## Films that contain titanium: band gap and mean nearest-neighbour distance

This brief covers 8 films that contain titanium. Their band gap and mean nearest-neighbour distance were calculated with r2SCAN+rVV10, run in the unnamed code.

```
crystal             crystal structure    film  band gap (eV)  mean nearest-neighbour distance (Å)
TiSi(010)                        Cmmm   8.4 Å            0.0                               2.6349
Ti2CoNi2Si4(11-20)               P3m1   3.8 Å            0.0                               2.2613
ZrTi5N6(100)                     C2/m  19.2 Å            0.0                               2.0933
KLaTiO4(100)                   P4/nmm   5.7 Å            2.8                               2.0874
Ti2BC(100)                     P2_1/m   4.4 Å            0.0                               2.0121
MgTiO3(0001)                      R-3   4.6 Å            3.9                               1.8958
ZrTiO4(100)                      Pmma   3.9 Å            3.3                               1.8953
TiGeO4(100)                      Cmmm   9.6 Å            1.5                               1.8508
```

Values of mean nearest-neighbour distance range from 1.8508 Å for TiGeO4(100) to 2.6349 Å for TiSi(010). The band gap and the mean nearest-neighbour distance broadly run in opposite directions: crystals with a larger band gap generally have a smaller mean nearest-neighbour distance. For MgTiO3(0001) and TiGeO4(100) the order is different: MgTiO3(0001) has the larger band gap (3.9 eV versus 1.5 eV), while its mean nearest-neighbour distance (1.8958 Å) is larger than that of TiGeO4(100) (1.8508 Å).